**Comparing crystals that contain nickel by shear modulus and elastic constant C11**

Using SevenNet-l3i5 in SevenNet, we calculated the shear modulus and elastic constant C11 of 12 crystals that contain nickel, and the results are collected in the table below.

```
crystal     structure  shear modulus (GPa)  C11 (GPa)
Cr6FeNi          Pm-3                   68     346.94
Fe2Co2Ni          R3m                   83     345.41
Co2NiRh          P3m1                   77     340.55
Fe2CoNi        I4/mmm                   73     326.99
Co2Ni2Pt          R3m                   76     321.31
FeNiPt           P3m1                   56     305.11
CoNiPt2         I-4m2                   75     281.46
Co3Ni3Cu2        P4mm                   81     269.76
Ni5GeAs        P4/mmm                   52     232.53
Ni4Si3Ge           R3                   29     219.73
CoNiSbAs         P3m1                   33     160.50
NiCu2PdSn4      P-3m1                   16      99.54
```

For shear modulus, Fe2Co2Ni sits at the upper end of the table with 83 GPa and NiCu2PdSn4 at the lower end with 16 GPa. On the whole, crystals with a higher shear modulus also have a higher elastic constant C11, though the rule is not strict. The comparison of Co3Ni3Cu2 with Cr6FeNi goes against the trend. With 81 GPa to 68 GPa, Co3Ni3Cu2 has the higher shear modulus, but with 269.76 GPa to 346.94 GPa, its elastic constant C11 is the lower of the two. Among the 7 crystals that contain cobalt, the mean shear modulus comes to 71 GPa, whereas the other crystals average 44 GPa.